# Shear modulus, Poisson's ratio and formation energy across crystals that contain nitrogen

The table lists the shear modulus, Poisson's ratio and formation energy of 12 crystals that contain nitrogen, calculated with r2SCAN in the unnamed code. The mean atomic mass does not come from the calculations. It follows from the formula.

\begin{tabular}{lrrrrr}
\hline
crystal & structure & mean atomic mass (u) & shear modulus (GPa) & Poisson's ratio & formation energy (eV/atom) \\
\hline
AlIn3As3N & P3m1 & 76 & 31.0 & 0.3086 & -0.21 \\
Al5Ga3As4N4 & Cm & 44 & 45.9 & 0.3054 & -0.30 \\
GaInAsN & I2\_12\_12\_1 & 68 & 46.1 & 0.2938 & -0.12 \\
Mg2Ni3N & R-3m & 40 & 53.5 & 0.3332 & 0.18 \\
ScIn3N4 & P3m1 & 56 & 54.1 & 0.3313 & -0.55 \\
InN & wurtzite & 64 & 56.6 & 0.3215 & -0.10 \\
ZrCdN2 & P3m1 & 58 & 60.1 & 0.3456 & -0.93 \\
Hf3AlN & Cmcm & 115 & 107.7 & 0.2288 & -1.05 \\
Al4GaInN6 & Cm & 31 & 109.5 & 0.2626 & -1.17 \\
Hf3InN4 & Pm-3m & 88 & 122.8 & 0.2794 & -1.26 \\
YSc4N5 & Immm & 34 & 154.6 & 0.1937 & -2.11 \\
ScZrN2 & Pmmn & 41 & 178.3 & 0.2004 & -2.11 \\
\hline
\end{tabular}

The Poisson's ratio peaks at 0.3456 for ZrCdN2 and bottoms out at 0.1937 for YSc4N5. In most pairs of crystals, the one with the higher Poisson's ratio also has the higher formation energy. Compare ZrCdN2 with GaInAsN: ZrCdN2 has the higher Poisson's ratio (0.3456 versus 0.2938) but the lower formation energy (-0.93 eV/atom versus -0.12 eV/atom). ScIn3N4 and AlIn3As3N also break the tendency: ScIn3N4 has the higher Poisson's ratio (0.3313 against 0.3086), yet its formation energy is lower than that of AlIn3As3N (-0.55 eV/atom against -0.21 eV/atom). Of the crystals, 3 contain scandium. Their mean Poisson's ratio is 0.2418, compared with 0.2977 for the rest.